### Work function and density of states near the Fermi level of films with (001) faces

The table below lists work function and density of states near the Fermi level for 10 films with (001) faces. All values were calculated with r2SCAN in GPAW. All structures had been relaxed with PBEsol before these calculations.

```
crystal	crystal structure	film	work function (eV)	DOS within 0.2 eV of the Fermi level (states/eV per atom)
CuSe2(001)	Pa-3	9.1 Å	5.20	0.7
Al2GaAs3(001)	Immm	22.4 Å	4.79	0.4
Ta4GaSe8(001)	F-43m	5.2 Å	4.76	0.6
PdSn4(001)	Ccce	9.6 Å	4.52	0.4
Al(001)	–	12 Å, Al at the surface	4.32	0.4
GaRu2Bi(001)	P2_1	15.2 Å	4.29	0.8
YBi(001)	rock salt	12.5 Å	3.95	0.1
TiB(001)	Pnma	6.8 Å	3.68	0.7
Li(001)	fcc	17.2 Å	3.15	0.5
YSe(001)	rock salt	17.1 Å	2.52	0.4
```

The density of states near the Fermi level ranges from 0.1 states/eV per atom for YBi(001) to 0.8 states/eV per atom for GaRu2Bi(001). Across these crystals, the density of states near the Fermi level gives little guide to the work function.